## Density, mean nearest-neighbour distance and maximum zone-centre phonon frequency without LO shift in crystals that contain gold

For 9 crystals that contain gold I give here the density, mean nearest-neighbour distance and maximum zone-centre phonon frequency without LO shift. The values come from my own calculations with PET-OMAD-S, run in UPET. I did not calculate the mean atomic mass: it follows from the formula alone.

| crystal | structure | density (g/cm³) | mean nearest-neighbour distance (Å) | max. phonon at Γ, no LO shift (cm⁻¹) | mean atomic mass (u) |
|---|---|---|---|---|---|
| Cs3AuTe | P6_3/mmc | 3.957 | 3.6623 | 122.2 | 144.7 |
| Cs3AuSe | P6_3/mmc | 4.252 | 3.4792 | 148.9 | 134.9 |
| Cu2AuBr3 | P3m1 | 6.644 | 2.4071 | 201.4 | 94.0 |
| Rb2Hf2Au2PN3 | Fmm2 | 6.708 | 2.2100 | 784.9 | 99.5 |
| NaAuPb | Fmmm | 9.778 | 2.9587 | 161.2 | 142.4 |
| InAu | P6/mmm | 11.604 | 2.8605 | 167.7 | 155.9 |
| LiAu2 | CdI2 type | 14.147 | 2.6769 | 421.4 | 133.6 |
| Li2Au5 | C2/m | 14.890 | 2.7201 | 388.2 | 142.7 |
| AuIr | CsCl type | 20.859 | 2.7200 | 177.4 | 194.6 |

The highest maximum zone-centre phonon frequency without LO shift in the table belongs to Rb2Hf2Au2PN3 (784.9 cm⁻¹), the lowest to Cs3AuTe (122.2 cm⁻¹). On the whole, the mean nearest-neighbour distance is smaller where the maximum zone-centre phonon frequency without LO shift is higher. LiAu2 has a higher maximum zone-centre phonon frequency without LO shift than Cu2AuBr3 (421.4 cm⁻¹ against 201.4 cm⁻¹), yet its mean nearest-neighbour distance is larger: 2.6769 Å against 2.4071 Å.